For 11 films with (0001) faces, the maximum atomic spin moment and density of states near the Fermi level were calculated with PBE, using FLEUR. The results are given in the table below. Structural relaxation was done in advance with PBEsol, and these calculations start from the relaxed structures.

\begin{tabular}{lrrrr}
\hline
crystal & crystal structure & film & max. spin moment of an atom (μB) & DOS within 0.2 eV of the Fermi level (states/eV per atom) \\
\hline
Co(0001) & – & 10 Å, Co at the surface & 1.73 & 0.94 \\
Fe3Sn(0001) & P6\_3/mmc & 8.5 Å & 2.41 & 0.71 \\
Zr3Ti2(0001) & – & 13 Å, Ti at the surface & 0.59 & 1.32 \\
Mn3Fe3Sn2(0001) & – & 8 Å, Fe at the surface & 2.09 & 0.92 \\
Mn3Ni3Sn2(0001) & – & 8 Å, Ni at the surface & 2.57 & 0.78 \\
FeCoPt(0001) & – & 12 Å, Pt at the surface & 2.66 & 0.76 \\
Ni(0001) & hcp & 14.1 Å & 0.70 & 1.96 \\
NiPtIr(0001) & – & 13 Å, Ir at the surface & 0.82 & 1.48 \\
Ti3Mn3Sn2(0001) & – & 8 Å, Ti at the surface & 1.82 & 0.89 \\
Co3Cu2(0001) & – & 10 Å, Cu at the surface & 1.67 & 0.80 \\
FeCo2(0001) & – & 12 Å, Co at the surface & 2.43 & 1.26 \\
\hline
\end{tabular}

The maximum atomic spin moment and the density of states near the Fermi level mostly move in opposite directions. A crystal with a larger maximum atomic spin moment usually has a lower density of states near the Fermi level. Comparing FeCo2(0001) with Co3Cu2(0001) shows an exception. The maximum atomic spin moment of FeCo2(0001) is larger (2.43 μB against 1.67 μB), while its density of states near the Fermi level is higher (1.26 states/eV per atom against 0.80 states/eV per atom). The same departure from the tendency is seen for Mn3Ni3Sn2(0001) relative to Fe3Sn(0001). Mn3Ni3Sn2(0001) has a larger maximum atomic spin moment, 2.57 μB as opposed to 2.41 μB. Its density of states near the Fermi level is nevertheless higher, at 0.78 states/eV per atom compared with 0.71 states/eV per atom for Fe3Sn(0001). Averaged over the 4 crystals that contain iron, the maximum atomic spin moment is 2.40 μB, compared with 1.41 μB for the rest.